## A table of crystals that contain selenium with their density, formation energy and volume per atom

Below are the density, formation energy and volume per atom of 9 crystals that contain selenium. We calculated them with MACE-MPA-0, using MACE 0.3.16.

| crystal | density (g/cm³) | formation energy (eV/atom) | volume per atom (Å³) |
|---|---|---|---|
| Sb2SeO2 (I4/mmm) | 6.73 | -0.9686 | 17.488 |
| HfTiSe4 (R-3m) | 7.20 | -0.9076 | 20.838 |
| ZrHfSe4 (R-3m) | 7.37 | -1.0858 | 21.997 |
| Mg3SnPb2Se6 (C2/m) | 5.93 | -0.8455 | 25.180 |
| Ba3In2Se3O3 (Imm2) | 5.33 | -1.6539 | 26.244 |
| MgAg2GeSe4 (Ama2) | 4.83 | -0.3692 | 27.039 |
| Mg3Hg2Se5 (I-4m2) | 5.03 | -0.8297 | 28.702 |
| GeSnBi2Sb2Se8 (P2) | 6.00 | -0.2535 | 29.357 |
| Bi2Sb2Te4SeS (Cm) | 6.35 | -0.2467 | 33.523 |

Compare the formation energy with the volume per atom. In most cases the crystal whose formation energy is higher also has the larger volume per atom. Compare HfTiSe4 and Ba3In2Se3O3. HfTiSe4 has the higher formation energy, -0.9076 eV/atom against -1.6539 eV/atom. But its volume per atom, 20.838 Å³, is smaller than the 26.244 Å³ of Ba3In2Se3O3. The highest formation energy belongs to Bi2Sb2Te4SeS, with -0.2467 eV/atom. The lowest formation energy belongs to Ba3In2Se3O3, with -1.6539 eV/atom.